We calculate the band gap, effective electron mass and effective hole mass of 7 crystals that contain germanium with PBEsol in GPAW 26.7.0, and the table below gives the results. The crystal structures come from an earlier relaxation with LDA. We add the mean atomic mass from the formula. It is not a result of the calculations.

```
crystal    structure  band gap (eV)  electron mass (mₑ)  hole mass (mₑ)  mean atomic mass (u)
CsGe3P3       Pmc2_1           0.69                0.45           1.043                 63.39
GeSnO3          Amm2           1.47                0.37           1.433                 47.87
NaGe3P3       Pmc2_1           0.93                0.37           0.561                 47.69
HfSi4GeN8        R3m           1.48                0.36           0.677                 33.97
Ge4SN4O           Cm           2.72                0.29           2.084                 39.46
LiGe3P3       Pmc2_1           0.64                0.38           0.356                 45.39
SiGeSn2O8       Immm           1.70                0.24           1.322                 38.84
```

Of all entries, Ge4SN4O shows the largest band gap (2.72 eV) and LiGe3P3 the smallest band gap (0.64 eV). We see band gap and effective electron mass move in opposite directions in most rows: a crystal with a larger band gap usually has a smaller effective electron mass.

CsGe3P3 and LiGe3P3 go against this tendency. The band gap of CsGe3P3 is larger (0.69 eV against 0.64 eV), yet its effective electron mass is larger (0.45 mₑ against 0.38 mₑ). The 3 crystals that contain phosphorus have a mean band gap of 0.75 eV, the others one of 1.84 eV.

PBEsol usually gives band gaps smaller than those measured. Calculations of this kind do not show whether all of these crystals can be made, and some exist only on paper.